## Crystals of space group Fm-3m that contain nickel: band gap and maximum atomic spin moment

This entry records band gap and maximum atomic spin moment for 6 crystals of space group Fm-3m that contain nickel. None of the values are measured: each comes from a PBE calculation in CP2K. These runs used structures relaxed previously with PBEsol.

```
crystal    band gap (eV)  max. spin moment of an atom (μB)
La2MnNiS6          0.000                              3.21
FeNi6Pt            0.000                              3.13
Ba2NiWO6           1.404                              1.65
Sr2NiWO6           1.423                              1.73
Ca2NiWO6           1.377                              1.71
CrNi3              0.000                              0.00
```

Replacing one element by its heavier neighbour in the same group does not shift the band gap consistently one way, as Ca2NiWO6 1.377 eV, Sr2NiWO6 1.423 eV, Ba2NiWO6 1.404 eV shows. Maximum atomic spin moment and band gap do not appear to be connected in any clear way across these crystals.

These results do not establish that each crystal can be made. Some have only ever been proposed on paper.